Below are distance to the site's neighbours, change in volume per atom and maximum atomic spin moment of 12 point defects in crystals that contain oxygen. We calculated them with VASP 6.6.1 at the PBEsol level.

```
crystal     crystal structure                                                                defect  mean distance to neighbours (Å)  change in volume (%)  max. spin moment of an atom (μB)
MnO                      R-3m  Fe-doped, −3.6% biaxial strain in the (0001) plane, cell of 28 atoms                           2.1368                  -0.4                              4.25
CrPO4                    Cmcm                                                                25% Sn                           1.9235                   4.0                              2.72
MgCoO2                   R-3m                                                              14.3% Bi                           2.3005                   7.0                              2.45
MgZn4Cd3O8               P3m1                                                                25% Ni                           1.9502                  -0.6                              1.54
NiCO3                    R-3c                                            Cu-doped, cell of 40 atoms                           2.0909                   0.5                              1.52
InGaZnO4                  R3m                                                                 25% N                           2.1617                   1.4                              0.58
MgZnO2                   P3m1                                            Cu-doped, cell of 32 atoms                           1.9833                  -0.2                              0.57
Si3GeO8                  C2/m                                                               6.25% N                           1.8335                   0.8                              0.54
La3ScO6                  Amm2                                                               16.7% F                           2.7051                   2.6                              0.17
Ga2O3                    R-3c                                                              12.5% Cd                           2.2240                   4.4                              0.15
Li2ZrTeO6                  R3                                            Nb-doped, cell of 40 atoms                           1.9811                   0.5                              0.13
SnSO                    P2_13                                            Sc-doped, cell of 24 atoms                           2.0867                  -0.8                              0.07
```

The maximum atomic spin moment does not follow the change in volume per atom in any obvious way.